Using LDA in SIESTA, the mean nearest-neighbour distance and density of states near the Fermi level were calculated for 13 crystals of three elements, and the results are tabulated below.

\begin{tabular}{lrr}
\hline
crystal & mean nearest-neighbour distance (Å) & DOS within 0.2 eV of the Fermi level (states/eV per atom) \\
\hline
GaInN2 (P-6m2) & 2.049 & 0.015 \\
Ta2NbN3 (Cm) & 2.196 & 0.065 \\
Ge5Sn2C (P3m1) & 2.379 & 0.218 \\
AuBiH4 (Cmmm) & 1.846 & 0.258 \\
LiInAg2 (Heusler) & 2.786 & 0.261 \\
Ni3PtSi4 (Pm) & 2.283 & 0.269 \\
Al4CuRh (C2/m) & 2.587 & 0.292 \\
CoPdSi2 (P2\_1/m) & 2.289 & 0.299 \\
BaNiS2 (P4/nmm) & 2.466 & 0.462 \\
TiNbO4 (Cmmm) & 1.966 & 0.541 \\
MoSeO6 (P4/mmm) & 1.877 & 0.559 \\
Ti2NiCu (P2\_1/m) & 2.473 & 0.674 \\
Co5CuAg2 (P3m1) & 2.453 & 0.893 \\
\hline
\end{tabular}

The highest density of states near the Fermi level belongs to Co5CuAg2 and the lowest density of states near the Fermi level to GaInN2. In this table the density of states near the Fermi level and the mean nearest-neighbour distance show no clear relation. The 3 crystals that contain copper have a mean density of states near the Fermi level of 0.620 states/eV per atom, against 0.295 states/eV per atom for the others.